## Calculated Young's modulus, band gap, bulk modulus and Debye temperature for crystals of space group Amm2

Below are 19 crystals of space group Amm2. For each one, the table gives Young's modulus, band gap, bulk modulus and Debye temperature. The values come from PBEsol calculations in GPAW. With PBEsol, calculated band gaps are usually too small compared with measurement.

```
crystal       Young's modulus (GPa)  band gap (eV)  bulk modulus (GPa)  elastic Debye temperature (K)
B4BiP3                        268.7            0.0               139.4                         638.15
Mo2SiGe3                      369.3            0.0               190.1                         582.35
Si7Ge                         147.4            0.4                90.8                         564.81
TiCrH                         195.9            0.0               182.6                         561.54
WMoSiGe3                      377.4            0.0               197.0                         536.81
BaSiO3                        137.7            3.0                95.3                         446.45
Al4SbAs3                       91.4            0.7                66.4                         348.61
Al2In2SbP3                     85.5            0.6                67.3                         321.15
Al2In2As3P                     86.8            0.8                67.4                         310.88
TiTaGe2                       134.3            0.0               158.0                         300.50
SnPbSb2Cl2O4                   70.5            1.6                57.2                         259.41
Zn4TeSe3                       71.5            0.7                61.3                         258.89
Mg2Cd2SeS3                     46.4            1.6                57.2                         243.97
YVPb2O6                        57.5            2.3                67.7                         233.69
PdPt5Ge3                      119.6            0.0               209.3                         223.51
ZnCd3Se3S                      49.9            0.5                54.9                         209.54
ZnCd3TeSe2S                    45.3            0.0                49.8                         194.60
Sc2AlGaAs4                     19.2            0.5                63.3                         149.07
In2IBr                         25.0            0.7                21.6                         136.62
```

The bulk modulus ranges from 21.6 GPa for In2IBr to 209.3 GPa for PdPt5Ge3. There is a tendency here. A higher bulk modulus mostly means a higher Young's modulus. Compare PdPt5Ge3 with B4BiP3. PdPt5Ge3 has the higher bulk modulus: 209.3 GPa against 139.4 GPa. Its Young's modulus is lower, though: 119.6 GPa against 268.7 GPa. A further exception is Sc2AlGaAs4 compared with ZnCd3Se3S. Sc2AlGaAs4 has a higher bulk modulus (63.3 GPa vs. 54.9 GPa), but its Young's modulus is lower (19.2 GPa vs. 49.9 GPa). Consider the 5 crystals that contain germanium. On average their bulk modulus is 169.0 GPa. The remaining crystals average 75.1 GPa.